The table lists 6 crystals that contain iridium. For each, it gives the density of states near the Fermi level and net spin moment per atom. All values were calculated with SCAN in VASP. These calculations used fixed structures. They had been relaxed earlier with PBE.

| crystal | DOS within 0.2 eV of the Fermi level (states/eV per atom) | net moment per atom (μB) |
|---|---|---|
| TiIrO3 (R3c) | 0.5 | 0.20 |
| Co2PdIrGe2 (P-6m2) | 0.5 | 0.51 |
| FePtIr6 (P4/mmm) | 1.0 | 0.37 |
| Ba2MgIrO6 (Fm-3m) | 0.9 | 0.00 |
| FeAuIr6 (P4/mmm) | 1.1 | 0.46 |
| Fe5Rh4Ir (P4/m) | 0.8 | 2.20 |

Sort the crystals by density of states near the Fermi level. The net spin moment per atom then shows no clear order.